**Crystals that contain oxygen and their calculated minimum direct gap and effective hole mass**

The minimum direct gap and effective hole mass of 10 crystals that contain oxygen were calculated with AM05, using VASP, and are collected in the table. Before these calculations, all structures were relaxed with PBEsol.

```
crystal     structure  minimum direct gap (eV)  hole mass (mₑ)
KLiNb2O6          R32                     1.96             2.1
TaSbO5             Pm                     1.97             2.0
YTlO3             R32                     1.41             2.0
SrZrO3       P6_3/mmc                     3.37             1.6
SrHfO3       P6_3/mmc                     3.68             1.6
SrTiO3       P6_3/mmc                     1.78             1.5
CaH12Br2O6       P321                     4.33             1.4
YTaO4           P-4m2                     2.78             1.3
BaSrHf2O6        Cmmm                     3.73             1.2
NbBiO4          P-4m2                     0.88             0.7
```

Sorting the crystals by effective hole mass does not produce any clear ordering in minimum direct gap. The effective hole mass of KLiNb2O6, 2.1 mₑ, is the largest effective hole mass in the set. At the other end lies NbBiO4, with 0.7 mₑ.